Calculations with PBEsol in GPAW have now been completed for 12 crystals that contain caesium, and the table presents the resulting band gap and formation energy. The mean atomic mass is included for reference. It is obtained from the formula and does not depend on the calculations.

\begin{tabular}{lrrr}
\hline
crystal & band gap (eV) & formation energy (eV/atom) & mean atomic mass (u) \\
\hline
Cs2CdPbBr3Cl3 (R3m) & 1.98 & -1.478 & 93.15 \\
CsKPb2Br6 (P4/mmm) & 1.39 & -1.348 & 106.58 \\
Cs4SnTe3S (R3m) & 1.37 & -0.854 & 118.36 \\
Cs4SnTe4 (P-43m) & 1.25 & -0.812 & 128.97 \\
Cs3RbO2 (R-3m) & 0.71 & -1.036 & 86.03 \\
Cs2YAgBr6 (P4/mmm) & 0.17 & -1.680 & 94.20 \\
Cs2Zn3GeAs4 (C222) & 0.00 & -0.320 & 83.43 \\
CsFe2SiAs (I4mm) & 0.00 & -0.123 & 69.52 \\
CsN2 (I4/mmm) & 0.00 & -0.224 & 53.64 \\
Cs2TiInH6 (Fm-3m) & 0.00 & -0.025 & 43.46 \\
CsVO2 (P4/mmm) & 0.00 & -0.231 & 53.96 \\
Cs4Sn3S3 (Fmm2) & 0.00 & -0.636 & 98.40 \\
\hline
\end{tabular}

The highest formation energy in the table belongs to Cs2TiInH6 (−0.025 eV/atom), the lowest to Cs2YAgBr6 (−1.680 eV/atom). Crystals with a higher formation energy tend to have a smaller band gap, although the relation is not strict. The comparison of Cs4SnTe3S with Cs2YAgBr6 runs against this tendency. Although the formation energy of Cs4SnTe3S is higher, at −0.854 eV/atom compared with −1.680 eV/atom, its band gap of 1.37 eV is larger than the 0.17 eV of Cs2YAgBr6. Taking separately the 3 crystals that contain bromine, one obtains a mean formation energy of −1.502 eV/atom. The other crystals give a mean of −0.473 eV/atom.